**Point defects in crystals that contain nitrogen: density of states near the Fermi level, change in volume per atom and distance to the site's neighbours**

For 14 point defects in crystals that contain nitrogen, the density of states near the Fermi level, change in volume per atom and distance to the site's neighbours were calculated with PBEsol, using the unnamed plane-wave code, and the results are collected in the table.

```
crystal	crystal structure	defect	DOS within 0.4 eV of the Fermi level (states/eV per atom)	change in volume (%)	mean distance to neighbours (Å)
YSc4N5	I4/mmm	Hf-doped, cell of 50 atoms	0.1	-1.29	2.2094
Ta4NbN5	P-6m2	Mo-doped, cell of 40 atoms	0.1	-0.41	2.2033
TaNbN2	P-6m2	V-doped, cell of 36 atoms	0.2	-1.00	2.1538
TaN	WC type	25% Hf, −2.4% biaxial strain in the (0001) plane	0.3	0.47	2.2151
ZrTi3N4	C2/m	16.7% Pb	0.3	9.88	2.3975
Ti2CN	C2/m	25% O	0.4	0.35	2.1713
ZrTiN2	P2/m	12.5% Hf	0.4	-0.15	2.2462
Hf2Ti2NbN5	R3m	25% Zr	0.4	0.28	2.2448
Hf2Ti3N5	I4/mmm	C-doped, cell of 50 atoms	0.4	0.28	2.1317
MoN	P6_3mc	12.5% Ir	0.4	1.15	2.2383
Zr2InN	P6_3/mmc	C-doped, cell of 32 atoms	0.4	0.59	2.2666
HfTi4N5	R-3m	20% O	0.4	0.34	2.2370
ZrHfN	Cmmm	C-doped, cell of 24 atoms	0.5	0.70	2.2617
WN	WC type	Se-doped, cell of 36 atoms	0.5	3.84	2.4054
```

In the change in volume per atom column, the top value is found for ZrTi3N4 with 16.7% Pb and the bottom value for Hf-doped YSc4N5, 9.88 % and -1.29 % respectively. In most pairs of crystals, the one with the larger distance to the site's neighbours also has the larger change in volume per atom.

The distance to the site's neighbours of Hf-doped YSc4N5 is larger than that of C-doped Hf2Ti3N5, 2.2094 Å compared with 2.1317 Å, and still its change in volume per atom is smaller: -1.29 % for Hf-doped YSc4N5, 0.28 % for C-doped Hf2Ti3N5. Although ZrTi3N4 with 16.7% Pb (2.3975 Å) and Se-doped WN (2.4054 Å) hardly differ in distance to the site's neighbours, the change in volume per atom is 9.88 % for the first and 3.84 % for the second.